# Computed volume per atom and density of crystals of space group P-62m

We calculated volume per atom and density for 11 crystals of space group P-62m. The method was PBE. The program was VASP. The results are listed below. The mean atomic mass is derived from the formula, not from the calculations.

| crystal | volume per atom (Å³) | density (g/cm³) | mean atomic mass (u) |
|---|---|---|---|
| SnSe5 | 23.7 | 6.0 | 85.6 |
| Nb8N | 16.8 | 8.3 | 84.1 |
| NaPd | 19.0 | 5.7 | 64.7 |
| Zr3ZnN2 | 16.0 | 6.4 | 61.2 |
| Zn3O | 26.4 | 3.3 | 53.0 |
| NbH | 10.6 | 7.3 | 47.0 |
| Ti3Al | 21.8 | 3.2 | 42.6 |
| RuSi6 | 15.8 | 4.1 | 38.5 |
| MoH5 | 5.3 | 5.3 | 16.8 |
| SiB6 | 9.6 | 2.3 | 13.3 |
| Li5Be | 16.1 | 0.8 | 7.3 |

The densities mostly follow the mean atomic masses. A crystal with a higher mean atomic mass usually has a higher density. NaPd and NbH run against this tendency. The mean atomic mass of NaPd is higher, at 64.7 u against 47.0 u. Yet its density is lower, at 5.7 g/cm³ against 7.3 g/cm³.

Density equals mean atomic mass over volume per atom. The atoms of NaPd are heavier than those of NbH. They also take up more room, at 19.0 Å³ against 10.6 Å³. The volume wins, so NaPd is the less dense crystal. The density ranges from 0.8 g/cm³ for Li5Be to 8.3 g/cm³ for Nb8N. The densities here are likely slightly low. PBE usually overestimates volumes by a small amount.